### Crystals that contain selenium: mean nearest-neighbour distance and formation energy

The table below lists the mean nearest-neighbour distance and formation energy of 11 crystals that contain selenium, all calculated with rev-vdW-DF2 in VASP.

| crystal | structure | mean nearest-neighbour distance (Å) | formation energy (eV/atom) |
|---|---|---|---|
| Mo2Sn2Se3S5 | Cm | 2.474 | -0.459 |
| BiSb3Te3Se3 | Cm | 2.921 | -0.215 |
| ZrTaTeSe3 | P3m1 | 2.692 | -0.877 |
| TaPt2Se4S2 | P3m1 | 2.503 | -0.549 |
| PtMoTeSe3 | P3m1 | 2.590 | -0.172 |
| ZrHfTa2Se8 | P2/m | 2.624 | -1.053 |
| ZrVSe3S | P3m1 | 2.557 | -1.038 |
| Sn3Se2S4 | P3m1 | 2.635 | -0.445 |
| Ga2Ge2Se5 | P-3m1 | 2.654 | -0.346 |
| ReMo3Se3S5 | Pm | 2.434 | -0.742 |
| CrSiSe3 | R-3 | 2.355 | -0.439 |

The mean nearest-neighbour distance is largest for BiSb3Te3Se3, at 2.921 Å, and smallest for CrSiSe3, at 2.355 Å. For this set of crystals, the mean nearest-neighbour distance neither rises nor falls in any recognisable way with the formation energy.